Change in volume per atom and distance to the site's neighbours of selected point defects in crystals that contain hafnium

The change in volume per atom and distance to the site's neighbours of 21 point defects in crystals that contain hafnium were determined by SevenNet-l3i5+D3(BJ) calculations in SevenNet and are presented below.

\begin{tabular}{lrrrr}
\hline
crystal & crystal structure & defect & change in volume (\%) & mean distance to neighbours (Å) \\
\hline
ZrHfO4 & P-4m2 & Sc-doped, cell of 24 atoms & -1.0 & 2.1371 \\
Ba2ZrHfO6 & P4/mmm & 25\% K & -0.3 & 3.0103 \\
ZrHfGe2O8 & I-4m2 & Al-doped, cell of 36 atoms & -0.1 & 1.7614 \\
Hf2TeSeS2 & Pm & Nb-doped, cell of 24 atoms & -2.0 & 2.6478 \\
ZrHfSe2S2 & P-3m1 & Bi-doped, cell of 24 atoms & 2.2 & 2.7161 \\
Sr2HfSnO6 & I4/m & Ga-doped, cell of 40 atoms & -1.0 & 2.0284 \\
Zr3HfO8 & Pmm2 & Sc-doped, cell of 24 atoms & -1.5 & 2.1122 \\
ZrHfSeS3 & P3m1 & Bi-doped, cell of 24 atoms & 0.3 & 3.0215 \\
HfSnS4 & P3m1 & 6.25\% As & 0.4 & 2.6691 \\
ZrHfSnSe6 & P3m1 & As-doped, cell of 36 atoms & -1.3 & 2.7177 \\
HfTi3O8 & Cm & Nb-doped, cell of 36 atoms & 1.2 & 2.0144 \\
Ba2SrHf3O9 & Cmmm & F-doped, cell of 30 atoms & 0.7 & 2.2504 \\
BaSr2Hf3O9 & P4/mmm & F-doped, cell of 30 atoms & 1.0 & 2.2685 \\
ZrHf3Se5S3 & P3m1 & Ta-doped, cell of 36 atoms & -1.4 & 2.5527 \\
Hf2Se3S & P-3m1 & P-doped, cell of 36 atoms & -0.3 & 2.5461 \\
ZrHf2S6 & P-3m1 & Cl-doped, cell of 36 atoms & 0.0 & 2.6534 \\
HfNCl & R-3m & 12.5\% O, +1.6\% biaxial strain in the (0001) plane & -0.5 & 2.3641 \\
Zr2Hf3Se7S3 & P3m1 & Cl-doped, cell of 45 atoms & 0.1 & 2.6883 \\
HfS2 & CdI2 type & 12.5\% Ge & -3.6 & 2.7730 \\
SrHfO3 & I4/mcm & Sc-doped, cell of 40 atoms & 0.4 & 2.0991 \\
Sr2HfTiO6 & I4/m & Bi-doped, cell of 40 atoms & 3.4 & 2.1833 \\
\hline
\end{tabular}

The present results reveal no clear association between change in volume per atom and distance to the site's neighbours. Averaged over the 5 crystals that contain strontium, the change in volume per atom is 0.9 %. The other crystals average -0.5 %. The change in volume per atom ranges from -3.6 % for HfS2 with 12.5% Ge to 3.4 % for Bi-doped Sr2HfTiO6.